**Crystals that contain bromine: band gap, volume per atom and density**

The values in this table are band gap, volume per atom and density for 12 crystals that contain bromine, calculated in Quantum ESPRESSO at the PBE level.

```
crystal,structure,band gap (eV),volume per atom (Å³),density (g/cm³)
MgHgAsBr,P3m1,0.00,31.8,4.96
CsMgBr3,P6_3/mmc,4.04,35.0,3.77
Li2IBr,R3m,4.04,29.4,3.11
TlBr,rock salt,2.28,38.5,6.13
ZnHgBiBr,P3m1,0.00,35.4,6.50
Sr2CuBr2O2,I4/mmm,0.00,21.9,4.67
Ca2BrN,R-3m,2.45,20.7,3.48
KAu2Br3,Cmcm,2.43,41.5,4.48
Na4LiBr5,I4/mmm,4.05,26.4,3.14
ZrBrCl,P4/nmm,0.00,23.2,4.94
CsGeBr3,cubic perovskite,0.77,35.5,4.17
CsCdBr3,cubic perovskite,0.66,35.5,4.54
```

Crystals with a larger band gap tend to have a lower density, though this is a tendency rather than a strict rule. TlBr goes against this. Its band gap is larger than that of Sr2CuBr2O2 (2.28 eV against 0.00 eV), yet its density is higher (6.13 g/cm³ against 4.67 g/cm³).

These calculations do not show which of the crystals can be made in practice, and some are known only on paper.